This table collects GFN1-xTB results for the longitudinal speed of sound, elastic constant C33 and elastic constant C44 of 7 crystals of space group P6_3mc. I performed the calculations with tblite 0.8.0.

| crystal | longitudinal speed of sound (km/s) | C33 (GPa) | C44 (GPa) |
|---|---|---|---|
| Ga2InAs3 | 4.135 | 125 | 19 |
| In3As2P | 3.886 | 105 | 13 |
| Ga2InP3 | 5.392 | 154 | 29 |
| B4P3N | 11.729 | 517 | 137 |
| Al3As2P | 5.701 | 137 | 25 |
| SiSn | 4.523 | 115 | 19 |
| Ga4SbAs3 | 4.253 | 117 | 22 |

I observe a tendency for the longitudinal speed of sound to increase along with the elastic constant C44, with some exceptions. Compare Ga2InP3 and Al3As2P. The elastic constant C44 of Ga2InP3 is higher (29 GPa against 25 GPa), but its longitudinal speed of sound is lower (5.392 km/s against 5.701 km/s), contrary to the tendency. The 4 crystals that contain arsenic have a mean longitudinal speed of sound of 4.494 km/s, against 7.215 km/s for the rest. At the upper end of the longitudinal speed of sound values lies B4P3N with 11.729 km/s. At the lower end lies In3As2P with 3.886 km/s.